**Calculated maximum shift of a host atom, outward shift of the neighbours, gap between filled and empty levels and defect formation energy of sulfur vacancies**

For 7 sulfur vacancies, the table gives the maximum shift of a host atom, outward shift of the neighbours, gap between filled and empty levels and defect formation energy, all calculated in VASP at the r2SCAN level.

```
crystal     crystal structure                                            defect  max. shift of a host atom (Å)  mean outward shift of neighbours (Å)  gap between filled and empty levels (eV)  defect formation energy (eV)
MgZn2S3                 I-4m2        S vacancy (next to 4 Zn), cell of 29 atoms                            0.5                                -0.240                                       2.7                         4.179
HfSiS                  P4/nmm                       S vacancy, cell of 23 atoms                            0.1                                 0.015                                       0.0                         3.873
CdZnS2                  P-4m2                       S vacancy, cell of 31 atoms                            0.7                                -0.125                                       2.0                         2.990
Pb6SeS5                  P2/m         S vacancy (site 3 of 3), cell of 23 atoms                            0.1                                -0.066                                       0.2                         2.529
Pt2SnSe3S3                  –  S vacancy (site 3 of 3), sheet, cell of 26 atoms                            0.3                                 0.073                                       0.4                         2.322
PtSn3SeS7                 R3m         S vacancy (site 3 of 3), cell of 23 atoms                            0.6                                 0.063                                       0.5                         1.978
AlPS4                     I-4                       S vacancy, cell of 29 atoms                            0.6                                -0.311                                       2.7                         1.928
```

There is a general tendency here: the gap between filled and empty levels is mostly larger where the maximum shift of a host atom is larger. The S vacancy in CdZnS2 doesn't follow this tendency: its maximum shift of a host atom is larger than that of the S vacancy in MgZn2S3 (0.7 Å against 0.5 Å), yet its gap between filled and empty levels is smaller (2.0 eV against 2.7 eV).

Defects are treated as neutral here, and the energies are for atoms exchanged with the pure elements.